Comparison of minimum direct gap, effective electron mass and volume per atom across crystals that contain tin

All 10 crystals that contain tin in the table were calculated in VASP with PBEsol, and the minimum direct gap, effective electron mass and volume per atom given are the resulting values. Some of these crystals exist only on paper, and calculations like these do not show which of them can be made.

| crystal | minimum direct gap (eV) | electron mass (mₑ) | volume per atom (Å³) |
|---|---|---|---|
| CsRbSnI3Br3 (C2) | 0.621 | 0.36 | 38.770 |
| Mg4CdSnO6 (P-3m1) | 1.206 | 0.78 | 10.954 |
| HfPt2SnS8 (C2/m) | 0.827 | 0.35 | 21.046 |
| Ca3Ti2SnO9 (Cmmm) | 2.733 | 1.21 | 11.947 |
| AlInSn2O6 (R3) | 1.562 | 1.30 | 12.326 |
| SnO2 (C222_1) | 2.183 | 0.47 | 22.562 |
| Mg3Zn2SnO6 (Cm) | 1.636 | 0.44 | 12.884 |
| SnBN2Cl (I-4m2) | 1.338 | 0.24 | 13.379 |
| ZnSn2O3 (C2/m) | 1.639 | 0.43 | 16.009 |
| Zr2SiSnO8 (Pmmm) | 1.621 | 0.50 | 11.480 |

Crystals with a larger volume per atom mostly show a smaller effective electron mass, with some exceptions. Comparing SnO2 and SnBN2Cl shows an exception. The volume per atom is larger for SnO2 (22.562 Å³) than for SnBN2Cl (13.379 Å³). The effective electron mass, however, is larger for SnO2 (0.47 mₑ) than for SnBN2Cl (0.24 mₑ).